Mean nearest-neighbour distance and density of states near the Fermi level of crystals that contain scandium

Here I have collected mean nearest-neighbour distance and density of states near the Fermi level for 11 crystals that contain scandium. All values were calculated with PBEsol, using VASP.

| crystal | structure | mean nearest-neighbour distance (Å) | DOS within 0.2 eV of the Fermi level (states/eV per atom) |
|---|---|---|---|
| Sc7V | P-6m2 | 3.0298 | 1.840 |
| ErScGaAu | F-43m | 2.9821 | 1.758 |
| Sc4Te3 | R-3m | 2.8770 | 0.758 |
| ScHf5 | P-62m | 3.0846 | 0.659 |
| ScInCo6N2 | P4/mmm | 2.0473 | 0.652 |
| ScTi3O4 | Cmmm | 2.1294 | 0.533 |
| Sc2CdAuGe2 | Pmm2 | 2.6907 | 0.502 |
| ScNbInC | P-6m2 | 2.4216 | 0.389 |
| Sc2ZrAs2Se2 | Pmmm | 2.6689 | 0.388 |
| Sr2ScRuO6 | C2/m | 2.0705 | 0.255 |
| Sc2TiAgN4 | P-6m2 | 2.0434 | 0.198 |

There is a tendency for mean nearest-neighbour distance and density of states near the Fermi level to go up together, with some exceptions. Compare Sc2ZrAs2Se2 and ScInCo6N2: mean nearest-neighbour distance 2.6689 Å and 2.0473 Å, density of states near the Fermi level 0.388 states/eV per atom and 0.652 states/eV per atom. Here the crystal with the larger mean nearest-neighbour distance has the lower density of states near the Fermi level, against the trend. A further exception is ScHf5 compared with ErScGaAu. Although ScHf5 has a larger mean nearest-neighbour distance (3.0846 Å versus 2.9821 Å), its density of states near the Fermi level of 0.659 states/eV per atom is lower than the 1.758 states/eV per atom found for ErScGaAu.